**Calculated Young's modulus and elastic constant C13 for crystals that contain cobalt**

Below are 7 crystals that contain cobalt. We calculated their Young's modulus and elastic constant C13 with PET-OMat-S, using UPET.

| crystal | structure | Young's modulus (GPa) | C13 (GPa) |
|---|---|---|---|
| InCoCu2 | P4mm | 80.90 | 112 |
| CoNi4Si10 | I4/m | 123.53 | 123 |
| CoCu4Ag2Rh | P4/nmm | 107.90 | 127 |
| Fe2CoNi5 | P4/mmm | 242.54 | 132 |
| CoNiPt | I4mm | 249.08 | 145 |
| Co3PtSi4 | R3 | 201.97 | 147 |
| CoRu | P4/nmm | 319.53 | 160 |

The Young's modulus spans from 80.90 GPa for InCoCu2 to 319.53 GPa for CoRu. As a rule, a higher Young's modulus comes with a higher elastic constant C13. There may be exceptions. Compare CoNi4Si10 (Young's modulus 123.53 GPa, elastic constant C13 123 GPa) with CoCu4Ag2Rh (Young's modulus 107.90 GPa, elastic constant C13 127 GPa). CoNi4Si10 has the higher Young's modulus, yet the lower elastic constant C13.